### Results for films with (001) faces: mean nearest-neighbour distance and work function

The table lists mean nearest-neighbour distance and work function for 12 films with (001) faces, calculated with r2SCAN in the unnamed code.

```
crystal	crystal structure	film	mean nearest-neighbour distance (Å)	work function (eV)
CoB(001)	Pnma	7.8 Å	1.895	5.198
AuO(001)	C2/c	10.2 Å	1.984	5.925
Ta2C(001)	Fd-3m	6.6 Å	2.150	4.155
NiSi(001)	Pnma	8.4 Å	2.254	4.471
RuSi(001)	P2_13	21.3 Å	2.383	4.645
PdSi(001)	–	12 Å, Si at the surface	2.423	4.656
Cu(001)	fcc	10.7 Å	2.499	4.497
TiSi2(001)	–	11 Å, Ti at the surface	2.511	3.653
AuSn4(001)	Ccce	9.8 Å	2.785	4.427
Al3Ag(001)	P2/c	12.1 Å	2.801	4.069
Ag(001)	–	12 Å, Ag at the surface	2.829	4.247
La(001)	fcc	15.4 Å	3.603	2.699
```

There is a general tendency for a larger work function to go with a smaller mean nearest-neighbour distance. The tendency does not hold for Cu(001) and Ta2C(001). Although the work function of Cu(001) is larger (4.497 eV compared with 4.155 eV), its mean nearest-neighbour distance of 2.499 Å is larger than the 2.150 Å of Ta2C(001). Of all the entries, La(001) reaches the largest mean nearest-neighbour distance and CoB(001) the smallest, with 3.603 Å and 1.895 Å respectively.